Crystals of space group F-43m that contain sulfur: minimum optical phonon frequency, density, maximum zone-centre phonon frequency without LO shift and lattice parameter a

Below you'll find minimum optical phonon frequency, density, maximum zone-centre phonon frequency without LO shift and lattice parameter a for 8 crystals of space group F-43m that contain sulfur. These are calculated values. I used the unnamed code with PBE.

| crystal | min. optical phonon at Γ (cm⁻¹) | density (g/cm³) | max. phonon at Γ, no LO shift (cm⁻¹) | a (Å) |
|---|---|---|---|---|
| BeSO4 | -137.9 | 1.92 | 1157.09 | 7.1340 |
| HgSO4 | -148.9 | 3.20 | 1071.62 | 8.5074 |
| CuSO4 | -134.1 | 2.15 | 1021.13 | 7.9048 |
| ReTeS | 85.6 | 8.70 | 434.64 | 10.1829 |
| MoTeS | 78.7 | 6.17 | 417.85 | 10.3255 |
| Cr4AlCuS8 | 120.1 | 3.73 | 398.01 | 9.9641 |
| TaTeS | 68.7 | 7.52 | 379.24 | 10.6359 |
| NbTeS | 63.4 | 5.53 | 377.11 | 10.6688 |

There is a rough trend. A higher density mostly comes with a larger lattice parameter a. It doesn't hold for every pair. ReTeS has a density of 8.70 g/cm³ and NbTeS one of 5.53 g/cm³. Still, the lattice parameter a of ReTeS (10.1829 Å) is smaller than that of NbTeS (10.6688 Å). I split the table. The 4 crystals that contain tellurium average 6.98 g/cm³ in density. The remaining ones average 2.75 g/cm³. ReTeS has the highest density, at 8.70 g/cm³. BeSO4 has the lowest, at 1.92 g/cm³. A minus sign in the phonon table marks an imaginary frequency. Where you see one, the structure is not stable as given.